## Tabulated ionisation energy and mean nearest-neighbour distance of single layers

Calculations with PBEsol in GPAW 26.7.0 provided the ionisation energy and mean nearest-neighbour distance of 7 single layers, which are listed in the table below.

```
crystal        ionisation energy (eV)  mean nearest-neighbour distance (Å)
PbI2                              6.3                                 3.21
Na2ReI6                           6.0                                 2.82
Ge2Bi2Se5                         5.4                                 2.81
InSb2Se4Br                        5.6                                 2.69
GeSnSb4S8                         5.5                                 2.66
Al4GaInTe3Se3                     5.6                                 2.51
PdPtSe2S2                         5.3                                 2.28
```

- Of all entries, PbI2 shows the highest ionisation energy and PdPtSe2S2 the lowest, with values of 6.3 eV and 5.3 eV.
- A crystal with a larger mean nearest-neighbour distance usually also has a higher ionisation energy, with some exceptions.
- The trend does not hold for Ge2Bi2Se5 and Al4GaInTe3Se3. Although the mean nearest-neighbour distance of Ge2Bi2Se5 is larger, at 2.81 Å compared with 2.51 Å, its ionisation energy is lower: 5.4 eV against 5.6 eV.
- Averaged over the 4 crystals that contain selenium, the ionisation energy is 5.5 eV. For the remaining crystals the mean is 5.9 eV.